Here we look at 15 point defects in crystals that contain tin. For each one, the table gives the maximum shift of a host atom and density of states near the Fermi level as calculated with PBEsol using GPAW 26.7.0.

| crystal | crystal structure | defect | max. shift of a host atom (Å) | DOS within 0.4 eV of the Fermi level (states/eV per atom) |
|---|---|---|---|---|
| GeSn | P3m1 | Sn vacancy (next to 4 Sn), cell of 31 atoms | 0.64 | 0.27 |
| SiGe2Sn | P3m1 | Ge-on-Si antisite (next to 1 Ge and 3 Sn), cell of 32 atoms | 0.04 | 0.11 |
| SiGeSn | P3m1 | Cu interstitial, cell of 25 atoms | 0.03 | 0.14 |
| Si5Ge4Sn3C4 | P3m1 | C vacancy (site 1 of 4), cell of 47 atoms | 0.17 | 0.25 |
| Si2GeSnC2 | I-4m2 | Si vacancy, cell of 29 atoms | 0.51 | 0.15 |
| Ge5Sn | P2/m | Sn vacancy, cell of 23 atoms | 0.41 | 0.21 |
| Si4GeSn3 | R3m | Sn-on-Si antisite (next to 4 Si), cell of 32 atoms | 0.17 | 0.14 |
| Si7Ge3Sn2 | P3m1 | Ge-on-Si antisite (site 7 of 7), cell of 36 atoms | 0.05 | 0.13 |
| Nb6InSn | Pm-3 | In-on-Sn antisite, cell of 32 atoms | 0.01 | 1.23 |
| Ge5Sn3 | R3m | F interstitial, cell of 33 atoms | 0.06 | 0.12 |
| Cu3AuSn2Bi2 | P3m1 | Bi interstitial, cell of 33 atoms | 2.73 | 0.35 |
| Si3GeSn2 | P3m1 | Ge interstitial, cell of 25 atoms | 1.84 | 0.21 |
| Si4GeSnC4 | P3m1 | C vacancy (site 1 of 4), cell of 29 atoms | 1.32 | 0.12 |
| Si3GeSnC3 | P3m1 | Sn-on-Ge antisite, cell of 32 atoms | 0.50 | 0.14 |
| ZnSnTeC | R3m | Sn-on-Zn antisite, cell of 28 atoms | 0.21 | 0.23 |

Among these crystals, the Bi interstitial in Cu3AuSn2Bi2 has the largest maximum shift of a host atom (2.73 Å). The smallest value, 0.01 Å, is found for the In-on-Sn antisite in Nb6InSn. Next, look at density of states near the Fermi level against maximum shift of a host atom. Here the values do not follow any clear pattern.